Values: effective electron mass, elastic constant C11 and Debye temperature of 8 crystals that contain oxygen, obtained from PBEsol calculations run in VASP.

| crystal | electron mass (mₑ) | C11 (GPa) | elastic Debye temperature (K) |
|---|---|---|---|
| Rb3VO8 (I-42m) | 3.18 | 75.21 | 265.16 |
| K3NaSe2O6 (P-3) | 1.36 | 59.35 | 271.07 |
| Ba2NaBrO6 (Fm-3m) | 0.46 | 163.05 | 416.20 |
| SrTaNO2 (P4mm) | 0.46 | 381.38 | 476.25 |
| YAlO3 (R3m) | 0.41 | 256.48 | 606.93 |
| HfGe2SnO8 (I-4m2) | 0.30 | 350.27 | 514.80 |
| Cd2GeSnO6 (R3) | 0.16 | 329.80 | 482.84 |
| SnO2 (Pa-3) | 0.13 | 343.68 | 557.75 |

The effective electron mass ranges from 0.13 mₑ for SnO2 to 3.18 mₑ for Rb3VO8. The Debye temperature mostly falls as the effective electron mass rises: a larger effective electron mass tends to come with a lower Debye temperature. The trend fails for YAlO3 against Cd2GeSnO6. With the larger effective electron mass (0.41 mₑ against 0.16 mₑ), YAlO3 has the higher Debye temperature (606.93 K against 482.84 K). Mean effective electron mass: 0.20 mₑ for the 3 crystals that contain tin, 1.17 mₑ for the rest.